Computed defect formation energy and density of states near the Fermi level for point defects in crystals that contain tungsten

In this section I turn to 15 point defects in crystals that contain tungsten. Their defect formation energy and density of states near the Fermi level, as listed below, come from calculations with r2SCAN that I carried out in GPAW 26.7.0.

```
crystal    crystal structure                                                      defect  defect formation energy (eV)  DOS within 0.4 eV of the Fermi level (states/eV per atom)
TaWN2                   Pmm2                            H interstitial, cell of 33 atoms                         1.798                                                      0.380
NbAl6W                  Cmmm                         Al-on-Nb antisite, cell of 32 atoms                         2.693                                                      0.316
W3Si5Ge                 Fmm2         W vacancy (next to 3 Ge and 7 Si), cell of 26 atoms                         2.824                                                      0.150
WP                   WC type                                 W vacancy, cell of 35 atoms                         0.080                                                      0.372
WMoSi4                P2_1/m   Si vacancy (next to 3 Mo, 5 Si and 2 W), cell of 23 atoms                         2.978                                                      0.368
TaW2C3                 P-6m2                          Ta-on-W antisite, cell of 24 atoms                         0.028                                                      0.416
TaWC2                   Pmm2                          W-on-Ta antisite, cell of 32 atoms                        -0.003                                                      0.523
TaWMo2N4                P2/m                                Ta vacancy, cell of 31 atoms                         1.553                                                      0.418
WMoC                P2_12_12          C vacancy (next to 4 Mo and 2 W), cell of 23 atoms                         0.929                                                      0.511
TiAl6W                  C2/m   Al vacancy (next to 8 Al, 3 Ti and 1 W), cell of 23 atoms                         2.324                                                      0.357
W3MoSi7Ge               Pmm2  Ge-on-W antisite (next to 1 Ge and 9 Si), cell of 24 atoms                         5.828                                                      0.267
TaWMo                   I4mm                                 W vacancy, cell of 26 atoms                         4.051                                                      0.555
WSi2                  I4/mmm                                 W vacancy, cell of 26 atoms                         2.585                                                      0.145
ZrW2             cubic Laves                          W-on-Zr antisite, cell of 24 atoms                         1.341                                                      0.435
W2MoSi5Ge                 Cm  Mo-on-W antisite (next to 3 Ge and 7 Si), cell of 27 atoms                        -0.546                                                      0.111
```

No crystal in the table exceeds the W vacancy in TaWMo in density of states near the Fermi level (0.555 states/eV per atom), and none falls below the Mo-on-W antisite in W2MoSi5Ge (0.111 states/eV per atom). For these crystals, defect formation energy and density of states near the Fermi level seem to vary independently of one another. The 3 crystals that contain germanium have a mean density of states near the Fermi level of 0.176 states/eV per atom, the others one of 0.400 states/eV per atom. The defect energies here assume that any atom added or removed is exchanged with its pure element. The defects themselves are neutral.